Point defects in crystals that contain gallium: change in volume per atom and distance to the site's neighbours

For 16 point defects in crystals that contain gallium, the change in volume per atom and distance to the site's neighbours were obtained from MACE-MPA-0+D3(BJ) calculations carried out with MACE 0.3.16, and the results are collected in the following table.

| crystal | crystal structure | defect | change in volume (%) | mean distance to neighbours (Å) |
|---|---|---|---|---|
| AlGaH6 | Imma | Sn-doped, cell of 32 atoms | 5.933 | 1.87 |
| GaInO3 | P6_3/mmc | 7.14% Al | -0.486 | 1.88 |
| Ga6AsN5 | P31m | Ge-doped, cell of 36 atoms | 0.179 | 1.92 |
| AlGa5AsP5 | Pm | Ge-doped, cell of 24 atoms | -0.279 | 2.39 |
| GaInN2 | P3m1 | S-doped, +1% biaxial strain in the (0001) plane, cell of 36 atoms | 1.618 | 2.40 |
| Ga3Te2Se | Cm | 25% As | -3.507 | 2.47 |
| AlGaIn2P4 | Pm | 25% Si | 1.833 | 2.51 |
| AlGaIn2As4 | R3m | Ge-doped, cell of 32 atoms | 0.363 | 2.53 |
| Ga4Sb2AsP | Pm | Se-doped, cell of 32 atoms | 1.262 | 2.59 |
| AlGaBiSb | R3m | Se-doped, cell of 28 atoms | -0.779 | 2.62 |
| Al3Ga3Sb4As2 | Cm | Sn-doped, cell of 24 atoms | 0.223 | 2.63 |
| Ga6In2Se5S3 | P3m1 | 5.56% Cd | 0.764 | 2.64 |
| Ga2TeSe | Cm | Sb-doped, cell of 36 atoms | -0.157 | 2.65 |
| Al2Ga2As3P | P3m1 | 8.33% Te | 1.220 | 2.66 |
| GaSBr | Pmmn | I-doped, cell of 24 atoms | 1.987 | 2.73 |
| Ga2In2TeSe3 | P3m1 | Sb-doped, cell of 32 atoms | 0.447 | 2.77 |

The values of the distance to the site's neighbours and the change in volume per atom vary independently of each other in this table, as far as can be seen.